### Crystals that contain calcium: minimum direct gap and volume per atom

For 11 crystals that contain calcium, the following table gives the minimum direct gap and volume per atom as calculated with r2SCAN in VASP 6.6.1. We did not calculate the mean atomic mass. It is simply worked out from the chemical formula.

```
crystal,structure,minimum direct gap (eV),volume per atom (Å³),mean atomic mass (u)
BaCa2Ti3O9,Cmmm,2.50,11.913,34
KCaZrTaO6,F-43m,3.24,13.380,45
CaHf2SnO6,P4/mmm,3.27,13.630,61
CaTi2O5,Cmcm,3.36,14.916,27
Ca3ZnO4,Imm2,2.72,15.226,31
CaAu2SiS4,I222,2.38,23.429,74
CaSiAs2,I-42d,1.78,24.180,55
CaWSe4,I4_1/a,0.74,28.218,90
CaLi3GaTe4,P-43m,0.97,29.880,71
Ca4Te3S,Pm-3m,2.11,30.454,72
CaMg2CdTe4,Cm,2.29,36.673,89
```

On the whole, crystals with a larger minimum direct gap have a smaller volume per atom, though not every pair follows this. Not all crystals follow this pattern. The minimum direct gap is larger for CaTi2O5 (3.36 eV) than for BaCa2Ti3O9 (2.50 eV), whereas the volume per atom of CaTi2O5 (14.916 Å³) is larger than that of BaCa2Ti3O9 (11.913 Å³). The minimum direct gap ranges from 0.74 eV for CaWSe4 up to 3.36 eV for CaTi2O5.